Using Quantum ESPRESSO, we computed the density of states near the Fermi level and Fermi velocity of 9 crystals of space group P4/mmm at the AM05 level. The results are listed in the table. Structural relaxation had been carried out separately with PBEsol before the properties were computed. The column for the mean atomic mass contains values derived from the chemical formulae, not from the calculations.

\begin{tabular}{lrrr}
\hline
crystal & DOS within 0.2 eV of the Fermi level (states/eV per atom) & mean Fermi velocity (×10⁵ m/s) & mean atomic mass (u) \\
\hline
MgCrO2 & 0.611 & 2.8 & 27 \\
CoPt & 1.109 & 3.8 & 127 \\
PtMo & 0.930 & 4.3 & 146 \\
PtIr & 1.371 & 4.6 & 194 \\
TiVCN & 0.521 & 5.0 & 31 \\
FePt & 0.651 & 5.1 & 125 \\
NbVC2 & 0.501 & 5.2 & 42 \\
HfTiCN & 0.276 & 7.0 & 63 \\
Hf2CN & 0.216 & 9.1 & 96 \\
\hline
\end{tabular}

In general, the Fermi velocity decreases as the density of states near the Fermi level increases, so that a higher density of states near the Fermi level mostly goes with a lower Fermi velocity. Comparing PtIr and MgCrO2 shows a deviation from this behaviour, since PtIr combines a higher density of states near the Fermi level (1.371 states/eV per atom against 0.611 states/eV per atom) with a Fermi velocity that is higher (4.6 ×10⁵ m/s against 2.8 ×10⁵ m/s).